This table covers 13 films with (110) faces. For each it gives work function and density of states near the Fermi level, as calculated with revPBE using SIESTA. The geometries come from an earlier relaxation with PBEsol.

```
crystal,crystal structure,film,work function (eV),DOS within 0.2 eV of the Fermi level (states/eV per atom)
NaScCdHg(110),P4mm,4.9 Å,2.0,0.99
Sr3Zn4Sb4(110),Immm,19.7 Å,2.4,0.30
ScN(110),rock salt,7.9 Å,2.5,0.12
Hf6Al2CN(110),C2/m,12.7 Å,2.7,0.73
GaB2N3(110),–,"8 Å, Ga at the surface",2.7,0.20
ScBi(110),rock salt,8.4 Å,3.6,0.39
FeCoO2(110),P4/mmm,4.2 Å,3.8,0.51
Mn2ZnAl(110),P4/mmm,7.7 Å,4.0,0.84
FeCo4(110),I4/mmm,3.5 Å,4.1,1.18
Fe2CoPd(110),P4/mmm,7.6 Å,4.3,0.84
CoCu2(110),I4/mmm,3.5 Å,4.4,0.69
NiSi2(110),fluorite,15.2 Å,4.5,0.27
NiPtSi2(110),P4mm,4.6 Å,4.7,0.23
```

At 4.7 eV, the work function of NiPtSi2(110) is the largest here. The work function of NaScCdHg(110), 2.0 eV, is the smallest. The density of states near the Fermi level and the work function show no clear relation here.